The table below lists the maximum atomic spin moment and change in volume per atom of 7 point defects in crystals that contain manganese. I calculate all values with PBEsol in VASP.

```json
[
  {"crystal": "Ba3Mn2O8", "crystal structure": "R-3m", "defect": "W-doped, cell of 26 atoms", "max. spin moment of an atom (μB)": 1.99, "change in volume (%)": 3.11},
  {"crystal": "MnB2", "crystal structure": "P6/mmm", "defect": "C-doped, cell of 24 atoms", "max. spin moment of an atom (μB)": 2.22, "change in volume (%)": 0.08},
  {"crystal": "MnNi6Pt", "crystal structure": "Fm-3m", "defect": "Fe-doped, cell of 32 atoms", "max. spin moment of an atom (μB)": 3.46, "change in volume (%)": -0.20},
  {"crystal": "MnAl2Cu", "crystal structure": "P4/mmm", "defect": "Ni-doped, cell of 32 atoms", "max. spin moment of an atom (μB)": 2.12, "change in volume (%)": -0.57},
  {"crystal": "MnS", "crystal structure": "rock salt", "defect": "12.5% Cr", "max. spin moment of an atom (μB)": 3.90, "change in volume (%)": -0.58},
  {"crystal": "MnAg2SiO4", "crystal structure": "P-3m1", "defect": "12.5% Pb, +3% biaxial strain in the (0001) plane", "max. spin moment of an atom (μB)": 2.57, "change in volume (%)": -0.98},
  {"crystal": "NaLiMn2O4", "crystal structure": "Pmm2", "defect": "25% Ni", "max. spin moment of an atom (μB)": 3.58, "change in volume (%)": -3.68}
]
```

The maximum atomic spin moment is largest for MnS with 12.5% Cr, at 3.90 μB, and smallest for W-doped Ba3Mn2O8, at 1.99 μB. I see a tendency for the maximum atomic spin moment to be smaller in crystals whose change in volume per atom is larger.

Against this tendency, C-doped MnB2 has a larger change in volume per atom than Ni-doped MnAl2Cu (0.08 % against -0.57 %) and yet a larger maximum atomic spin moment (2.22 μB against 2.12 μB). The change in volume per atom hardly separates Ni-doped MnAl2Cu (-0.57 %) from MnS with 12.5% Cr (-0.58 %), while the maximum atomic spin moment does: 2.12 μB for Ni-doped MnAl2Cu, 3.90 μB for MnS with 12.5% Cr.